## How films that contain oxygen compare in electron affinity, ionisation energy and band gap

The table below lists the electron affinity, ionisation energy and band gap of 11 films that contain oxygen, all calculated with HISS in the unnamed code. The atomic positions and cell shapes were taken from HSE06 relaxations done beforehand.

\begin{tabular}{lrrrrr}
\hline
crystal & crystal structure & film & electron affinity (eV) & ionisation energy (eV) & band gap (eV) \\
\hline
CaO2(010) & C2/c & 5.3 Å & 1.1 & 4.42 & 3.36 \\
CuScO2(11-20) & R-3m & 6.4 Å & 1.4 & 5.54 & 4.16 \\
K2Ge2Pb2O7(10-10) & P-3 & 10.0 Å & 1.9 & 5.88 & 4.02 \\
NiMoO4(110) & Cmcm & 14.1 Å & 3.0 & 6.89 & 3.90 \\
Zn2GaNO2(100) & Cmc2\_1 & 9.6 Å & 3.0 & 6.74 & 3.69 \\
AlAgO2(10-10) & P6\_3/mmc & 12.5 Å & 3.1 & 6.28 & 3.22 \\
TeO2(100) & P2\_12\_12\_1 & 6.4 Å & 3.4 & 7.70 & 4.32 \\
MoO2(111) & fluorite & 8.5 Å & 3.5 & 6.97 & 3.51 \\
GeO2(10-11) & P3\_121 & 6.9 Å & 5.2 & 9.56 & 4.33 \\
In2O3(11-20) & R-3c & 8.3 Å & 5.2 & 8.16 & 2.92 \\
Y2ZnNiO6(11-20) & R-3 & 10.9 Å & 5.3 & 7.88 & 2.63 \\
\hline
\end{tabular}

At the top stands Y2ZnNiO6(11-20), whose electron affinity of 5.3 eV is the largest in the table. At the other end lies CaO2(010), at 1.1 eV. Sorting the table by electron affinity reveals a broad trend: crystals with a larger electron affinity mostly have a higher ionisation energy too. One pair that goes against it is AlAgO2(10-10) and NiMoO4(110). Although AlAgO2(10-10) has the larger electron affinity, 3.1 eV compared with 3.0 eV, its ionisation energy of 6.28 eV is lower than the 6.89 eV of NiMoO4(110).